# The minimum direct gaps of crystals of space group Amm2

None of the values in this table are measured. The minimum direct gaps of these 8 crystals of space group Amm2 come from HSE06 calculations carried out in PySCF 2.15.1. Before these calculations, the structures had been relaxed with r2SCAN, which is not the method used for the values here. One column is not a result of the calculations at all: the mean atomic mass is given by the formula.

```json
[
  {"crystal": "Al4As3P", "mean atomic mass (u)": 45.5, "minimum direct gap (eV)": 2.202},
  {"crystal": "Si3Ge4Sn", "mean atomic mass (u)": 61.7, "minimum direct gap (eV)": 0.689},
  {"crystal": "ZrPN3", "mean atomic mass (u)": 32.8, "minimum direct gap (eV)": 1.525},
  {"crystal": "Ga4As3P", "mean atomic mass (u)": 66.8, "minimum direct gap (eV)": 1.421},
  {"crystal": "TiPN3", "mean atomic mass (u)": 24.2, "minimum direct gap (eV)": 1.570},
  {"crystal": "HfPN3", "mean atomic mass (u)": 50.3, "minimum direct gap (eV)": 1.835},
  {"crystal": "Cd2Pb2TeSeS2", "mean atomic mass (u)": 113.7, "minimum direct gap (eV)": 1.348},
  {"crystal": "In4As3P", "mean atomic mass (u)": 89.4, "minimum direct gap (eV)": 0.350}
]
```

Of all the crystals listed, Al4As3P has the largest minimum direct gap (2.202 eV) and In4As3P the smallest (0.350 eV). As a rule, the crystals with a larger minimum direct gap have a lower mean atomic mass, though the rule is not strict.

The tendency does not hold everywhere. Take Al4As3P and TiPN3: Al4As3P has the larger minimum direct gap, 2.202 eV against 1.570 eV, but its mean atomic mass of 45.5 u is higher than the 24.2 u of TiPN3. Do not expect every group to give a clean trend: in TiPN3 1.570 eV, ZrPN3 1.525 eV, HfPN3 1.835 eV the minimum direct gap does not rise or fall throughout.